Calculated transverse speed of sound and longitudinal speed of sound are given here for 16 crystals that contain tungsten. The method is MACE-MPA-0, and the program is MACE 0.3.16.

```
crystal,structure,transverse speed of sound (km/s),longitudinal speed of sound (km/s)
TiNbWC3,P3m1,4.24,7.6
HfW2Mo3C6,P3m1,3.54,6.9
Al7Rh3WMo,P312,2.99,5.8
Co4WMo3,P-6m2,2.14,5.3
Hf2TiWO8,C222,2.46,5.4
WSiGe,C2/m,3.85,6.4
Nb3Pt4WSi4,Pm,2.58,5.5
WMoSbAsP2,Pm,2.80,5.1
Zr5WN6,C2/m,3.59,6.9
TaW,CsCl type,2.31,4.9
Ta2WSi6,C222,4.32,7.4
TaW3Si8,I4/mmm,4.37,7.4
WMoTe2O12,P4/mmm,4.55,7.7
Ta2RuW,P4/mmm,2.68,5.2
Ru4WMo3,P-6m2,2.63,5.6
VCr2WN4,P3m1,3.58,6.8
```

Where the transverse speed of sound is higher, the longitudinal speed of sound is usually higher too. The tendency fails for WMoSbAsP2 and Hf2TiWO8. The transverse speed of sound is 2.80 km/s for WMoSbAsP2 and 2.46 km/s for Hf2TiWO8. The longitudinal speed of sound is 5.1 km/s for WMoSbAsP2 and 5.4 km/s for Hf2TiWO8, so that of WMoSbAsP2 is lower. WSiGe and HfW2Mo3C6 likewise run against the tendency. The transverse speed of sound of WSiGe, 3.85 km/s, is higher than that of HfW2Mo3C6, 3.54 km/s. The longitudinal speed of sound of WSiGe, 6.4 km/s, is still lower than that of HfW2Mo3C6, 6.9 km/s. The transverse speed of sound ranges from 2.14 km/s for Co4WMo3 to 4.55 km/s for WMoTe2O12.